# Survey of volume per atom and density in crystals of space group P6/mmm

This table brings together the volume per atom and density of 8 crystals of space group P6/mmm. The numbers come from calculations with PBEsol+D4 in VASP. Mean atomic masses are included for reference. They come from the formulas, not from the calculations.

```
crystal  mean atomic mass (u)  volume per atom (Å³)  density (g/cm³)
MgB2                    15.31                  9.31             2.73
TiB2                    23.16                  8.24             4.67
Si                      28.09                 14.42             3.23
ZrB2                    37.61                  9.95             6.28
Ti                      47.87                 16.26             4.89
SiTe                    77.84                 22.72             5.69
CeRh3B2                 78.41                 12.77            10.20
Hf                     178.49                 21.16            14.01
```

As a rule, though not without exceptions, a crystal with a higher density in this table also has a higher mean atomic mass. Compare TiB2 with Si: the density is higher for TiB2 (4.67 g/cm³ against 3.23 g/cm³), while the mean atomic mass is lower (23.16 u against 28.09 u). Si is the less dense of the two even though its atoms are heavier. The reason is that they take up more room, with a volume per atom of 14.42 Å³ against 8.24 Å³ for TiB2.